**Summary of density and volume per atom for crystals of space group P6_3mc**

For 14 crystals of space group P6_3mc, the density and volume per atom were calculated with SevenNet-0, using SevenNet, and are summarised in the table. The mean atomic mass is not a result of the calculations but follows from the formula.

| crystal | mean atomic mass (u) | density (g/cm³) | volume per atom (Å³) |
|---|---|---|---|
| Cd2SeS | 84.0 | 4.96 | 28.1 |
| Mg2SeS | 39.9 | 2.65 | 25.0 |
| YAgSn | 105.2 | 7.23 | 24.2 |
| CaGe2 | 61.8 | 4.26 | 24.1 |
| ZnSe | 72.2 | 5.06 | 23.7 |
| SnSiO4 | 35.1 | 2.55 | 22.8 |
| SmCuSn | 110.9 | 8.08 | 22.8 |
| SiGeO4 | 27.5 | 2.38 | 19.1 |
| Ba3GaPO7 | 52.1 | 4.62 | 18.7 |
| CaHClO | 23.1 | 2.33 | 16.5 |
| Zn2Sn3O8 | 47.3 | 6.20 | 12.7 |
| MgO | 20.2 | 2.72 | 12.3 |
| AlGa2N3 | 34.7 | 5.08 | 11.3 |
| SiC | 20.0 | 3.17 | 10.5 |

The volume per atom and the mean atomic mass tend to rise together, with a larger volume per atom usually accompanied by a higher mean atomic mass. One departure from this is found for Mg2SeS compared with SmCuSn. The volume per atom is larger for Mg2SeS (25.0 Å³ against 22.8 Å³), but the mean atomic mass is lower (39.9 u against 110.9 u). Nearly equal values of the volume per atom are found for YAgSn and CaGe2 (24.2 Å³, 24.1 Å³), but the mean atomic mass is clearly different (105.2 u against 61.8 u). A mean volume per atom of 25.6 Å³ is obtained for the 3 crystals that contain selenium, compared with 17.7 Å³ for the rest.